For 7 films with (11-20) faces we computed the minimum direct gap, electron affinity, mean nearest-neighbour distance and surface energy at the PBE level in the unnamed code. The results are given in the following table.

| crystal | crystal structure | film | minimum direct gap (eV) | electron affinity (eV) | mean nearest-neighbour distance (Å) | surface energy (J/m²) |
|---|---|---|---|---|---|---|
| LaGaO3(11-20) | R-3c | 5.6 Å | 2.9 | 2.923 | 2.02 | 0.8 |
| Zn2SeS(11-20) | P3m1 | 7.9 Å | 2.2 | 3.730 | 2.34 | 0.3 |
| LaAgO2(11-20) | P6_3/mmc | 5.8 Å | 2.1 | 1.845 | 2.11 | 0.7 |
| ZnCdTe2(11-20) | P3m1 | 9.0 Å | 1.7 | 3.693 | 2.70 | 0.1 |
| ZnBe3Te2S2(11-20) | R3m | 5.8 Å | 1.6 | 4.064 | 2.21 | 0.4 |
| Bi(11-20) | R-3m | 6.9 Å | 0.4 | 4.257 | 2.95 | 0.4 |
| InCuO2(11-20) | P6_3/mmc | 8.4 Å | 0.2 | 4.399 | 1.91 | 0.8 |

There is a tendency for a larger minimum direct gap to come with a smaller electron affinity, with some exceptions. One exception is LaGaO3(11-20) compared with LaAgO2(11-20): LaGaO3(11-20) has the larger minimum direct gap of the two (2.9 eV against 2.1 eV), yet its electron affinity is larger (2.923 eV against 1.845 eV).